# Mean nearest-neighbour distance and Fermi velocity across crystals of the Cu3Au type

Here are 15 crystals of the Cu3Au type with their mean nearest-neighbour distance and Fermi velocity. The values come from LDA calculations run in SIESTA 5.4.2.

```
crystal	mean nearest-neighbour distance (Å)	mean Fermi velocity (×10⁵ m/s)
InCd3	3.09	14.949
MgAu3	2.87	10.858
Ag3Pt	2.81	8.354
LiAu3	2.80	7.669
YIn3	3.19	7.261
Au3Pt	2.84	6.817
AgW3	2.79	6.558
PtW3	2.78	6.516
Cu3Pt	2.56	5.433
ZrRh3	2.75	4.433
PdIr3	2.70	3.774
NiPt3	2.68	3.114
Pd3Pt	2.72	2.875
NiPd3	2.66	2.682
Ru3Ge	2.67	2.535
```

Crystals with a higher Fermi velocity mostly have a larger mean nearest-neighbour distance as well, though not in every case. One exception is Cu3Pt compared with Pd3Pt: the Fermi velocity of Cu3Pt is higher (5.433 ×10⁵ m/s against 2.875 ×10⁵ m/s), but its mean nearest-neighbour distance is smaller, at 2.56 Å against 2.72 Å. At the top end for mean nearest-neighbour distance is YIn3 with 3.19 Å. At the bottom is Cu3Pt with 2.56 Å. The series Cu3Pt 2.56 Å, Ag3Pt 2.81 Å, Au3Pt 2.84 Å swaps one element for the next one down its group, and each swap raises the mean nearest-neighbour distance.